The following table gathers 9 crystals that contain tantalum, together with their volume per atom, formation energy and density as calculated at the PBEsol level in GPAW. Only the mean atomic mass stands apart here, as it is obtained from the formula and not from the calculations.

```
crystal	structure	volume per atom (Å³)	mean atomic mass (u)	formation energy (eV/atom)	density (g/cm³)
Sc2TaVAl2As2	Pm	16.685	65.7	-0.45	6.54
TaNb2VAs2P2	Pmn2_1	15.727	78.7	-0.84	8.31
ZrTi2TaSi4	Pmm2	15.493	60.0	-0.53	6.43
TaWGe4	Cmmm	15.396	109.2	-0.17	11.78
Ta3Al4Ni2	C222	15.202	85.4	-0.03	9.32
Ta2GaC	P6_3/mmc	14.038	110.9	-0.58	13.12
TaHgO3	cubic perovskite	12.813	85.9	-1.89	11.13
TaO2	I4_1/amd	11.668	71.0	-2.63	10.10
Mg4Ta2O9	P-3c1	10.807	40.2	-2.87	6.18
```

As for the volume per atom, the two ends of the range are marked by Sc2TaVAl2As2 with 16.685 Å³ and by Mg4Ta2O9 with 10.807 Å³. If you plot the formation energy against the volume per atom, most points follow a rising trend, so a larger volume per atom usually means a higher formation energy. Contrary to this tendency, TaNb2VAs2P2 has a larger volume per atom than Ta3Al4Ni2 (15.727 Å³ against 15.202 Å³), while its formation energy is lower (−0.84 eV/atom against −0.03 eV/atom). Grouping the crystals gives the following means for the volume per atom: 11.763 Å³ for the 3 that contain oxygen, and 15.424 Å³ for the remainder.